**Elastic constant C33, estimated Vickers hardness and minimum optical phonon frequency, crystals of space group P3m1**

Calculated elastic constant C33, estimated Vickers hardness and minimum optical phonon frequency for 7 crystals of space group P3m1. Method MACE-MPA-0+D3(BJ), program MACE 0.3.16.

```
crystal    C33 (GPa)  estimated Vickers hardness (GPa)  min. optical phonon at Γ (cm⁻¹)
GaBP2         294.27                              7.28                              122
AlIn2AsP2     135.21                              4.50                               47
GaInSb2        94.74                              3.23                               39
Ga5InAs6      147.98                              4.59                               32
AlGa2AsP2     158.89                              6.19                               66
AlGaInSb3      96.79                              3.32                               35
Al6SbAs5      145.70                              4.98                               40
```

In most rows a higher minimum optical phonon frequency goes with a higher estimated Vickers hardness. GaInSb2 and Ga5InAs6 go against the trend. Minimum optical phonon frequency: 39 cm⁻¹ and 32 cm⁻¹. Estimated Vickers hardness: 3.23 GPa and 4.59 GPa, so the estimated Vickers hardness of GaInSb2 is lower. 3 crystals contain phosphorus. Their mean minimum optical phonon frequency is 78 cm⁻¹, against 36 cm⁻¹ for the rest. Range of minimum optical phonon frequency: from 32 cm⁻¹ for Ga5InAs6 to 122 cm⁻¹ for GaBP2.